## A survey of mean nearest-neighbour distance, density and band gap in crystals that contain magnesium

Calculations with PBEsol in GPAW supplied the mean nearest-neighbour distance, density and band gap for the 10 crystals that contain magnesium listed here. The column for mean atomic mass stands apart from the others, since it is obtained from the formula alone.

```
crystal,structure,mean nearest-neighbour distance (Å),density (g/cm³),band gap (eV),mean atomic mass (u)
MgPt,R-3m,2.72,11.477,0.000,109.7
MgHgTe10,C2/m,2.83,6.599,0.000,125.1
MgSiBi2,P3m1,2.70,5.880,0.000,117.6
Y2MgNiCu,Cmmm,2.73,5.341,0.000,64.9
MgFeO2,R-3m,2.10,4.920,0.000,28.0
Mg5Zn3O8,I4/mmm,2.11,4.864,1.975,27.9
Mg4GeSnO8,P2/m,1.99,4.722,3.106,29.8
Mg2GaAgSe4,Pmn2_1,2.48,4.439,1.382,67.8
BaMgSO,R3m,2.55,4.422,2.505,52.4
MgSe,NiAs type,2.73,4.226,2.380,51.6
```

The 4 crystals that contain oxygen have a mean band gap of 1.897 eV, the others one of 0.627 eV. Where the band gap is larger, the density is generally lower. The trend fails for Mg4GeSnO8 against MgSe: Mg4GeSnO8 leads in band gap (3.106 eV against 2.380 eV), but its density is higher (4.722 g/cm³ against 4.226 g/cm³).